## Maximum shift of a host atom and defect formation energy of point defects in crystals that contain silicon

For 18 point defects in crystals that contain silicon, we calculated the maximum shift of a host atom and defect formation energy using PET-OMat-S as implemented in UPET, and the results are collected here.

| crystal | crystal structure | defect | max. shift of a host atom (Å) | defect formation energy (eV) |
|---|---|---|---|---|
| Si5Ge | P3m1 | Li interstitial, cell of 25 atoms | 0.08 | 0.254 |
| Si2GeN4 | I-42d | N vacancy, cell of 27 atoms | 0.18 | 3.660 |
| Si6SnC | P-42m | C vacancy, cell of 31 atoms | 0.44 | 0.293 |
| SiGe2 | P3m1 | Ge-on-Si antisite (site 4 of 4), cell of 48 atoms | 0.05 | 0.042 |
| V3Si | Pm-3n | V vacancy, cell of 31 atoms | 0.11 | 1.770 |
| ScNbSi4 | I4/mmm | C interstitial, cell of 25 atoms | 0.55 | 1.691 |
| SiGe | zinc blende | Si-on-Ge antisite, cell of 54 atoms | 0.04 | -0.081 |
| YRu2Si2 | I4/mmm | Ru-on-Y antisite, cell of 25 atoms | 0.10 | 4.490 |
| Si4Ge5Sn3 | P3m1 | Sn vacancy (next to 3 Ge and 1 Si), cell of 35 atoms | 2.58 | 0.581 |
| Ti2SiGe | Pmmm | Ti vacancy (site 1 of 2), cell of 31 atoms | 0.17 | 1.881 |
| HfSiC2 | P6_3mc | Si-on-C antisite (next to 1 Hf and 3 Si), cell of 32 atoms | 0.73 | 0.343 |
| RhSi | P2_13 | Si vacancy, cell of 31 atoms | 0.15 | 1.278 |
| MgZnSiGeO6 | R3 | Ge-on-Mg antisite, cell of 40 atoms | 0.14 | 5.123 |
| Zr3Si3N8 | R3 | N interstitial, cell of 29 atoms | 0.30 | 2.565 |
| LaAu2Si2 | I4/mmm | Si-on-Au antisite, cell of 25 atoms | 0.06 | 1.329 |
| Ni2PtIrSi4 | Pm | Ni interstitial, cell of 33 atoms | 0.23 | 0.375 |
| TiNiSi2 | P4/mmm | Ti vacancy, cell of 31 atoms | 0.13 | 1.455 |
| HfCoSi | Imm2 | Hf vacancy, −0.75% biaxial strain in the (110) plane, cell of 23 atoms | 1.05 | 1.377 |

We find no clear connection between the defect formation energy and the maximum shift of a host atom in this set.

All defects are treated as neutral, with energies given for exchange of atoms with the pure elements.